**A table of volume per atom, Poisson's ratio and entropy at 298 K for crystals that contain palladium**

Below are the volume per atom, Poisson's ratio and entropy at 298 K of 9 crystals that contain palladium. None of these numbers comes from experiment. They were all calculated in VASP at the PBEsol level.

```
crystal,volume per atom (Å³),Poisson's ratio,entropy at 298 K (J/(K·mol of atoms))
Pd3Rh (Cu3Au type),14.26,0.3443,35
PdAsSe (P2_13),18.73,0.3393,34
Cs3RbPd2C4 (Cm),27.76,0.3228,38
PdPt (P4/mmm),14.72,0.3702,38
PdSbS (P2_13),19.49,0.3375,34
LiSc3Pd4 (Im-3m),16.50,0.3795,37
BePd (CsCl type),10.96,0.3341,24
Mg4Ag3PdSb4 (P-43m),21.96,0.3255,38
Ca2CdPd2 (Immm),22.06,0.3258,40
```

A rough rule holds in this set. A larger volume per atom tends to come with a lower Poisson's ratio. Treat it as a tendency only. Here is a case that breaks the rule. LiSc3Pd4 has a volume per atom of 16.50 Å³, BePd one of 10.96 Å³. So the volume per atom is larger for LiSc3Pd4. Its Poisson's ratio is 0.3795, though, and that is higher than 0.3341 for BePd.